Computed formation energy and band gap of selected crystals of space group I-4

For 14 crystals of space group I-4, formation energy and band gap were computed at the r2SCAN level using VASP 6.6.1 and are summarized in the table. The mean atomic mass column is obtained from composition alone, not from the calculations. These calculations do not establish whether all of these crystals can be synthesised. Some are known only as computed structures.

| crystal | formation energy (eV/atom) | band gap (eV) | mean atomic mass (u) |
|---|---|---|---|
| AlInCdTe4 | −0.55 | 1.785 | 109.2 |
| ZnGaInTe4 | −0.48 | 1.401 | 108.6 |
| SiGe4SnPb2 | 0.15 | 0.000 | 106.5 |
| ZrAlAgTe4 | −0.54 | 1.180 | 105.2 |
| Cd2GePbAs4 | −0.11 | 0.000 | 100.5 |
| MgAg2SiTe4 | −0.34 | 1.304 | 97.3 |
| Be4HgTe5 | −0.39 | 2.092 | 87.5 |
| Ga2CdSe4 | −0.75 | 1.934 | 81.1 |
| ZnIn2S4 | −0.82 | 2.095 | 60.5 |
| BeCdSn2P4 | −0.21 | 1.171 | 60.3 |
| SrCaNbGaO6 | −3.00 | 4.034 | 38.6 |
| AlPS4 | −0.71 | 2.785 | 31.0 |
| LiSiBS4 | −0.86 | 3.461 | 24.9 |
| LiSiBO4 | −2.81 | 7.431 | 15.7 |

The data show a general trend of formation energy falling with increasing band gap. Compared with AlInCdTe4, Be4HgTe5 has a larger band gap (2.092 eV against 1.785 eV), while its formation energy is higher (−0.39 eV/atom against −0.55 eV/atom).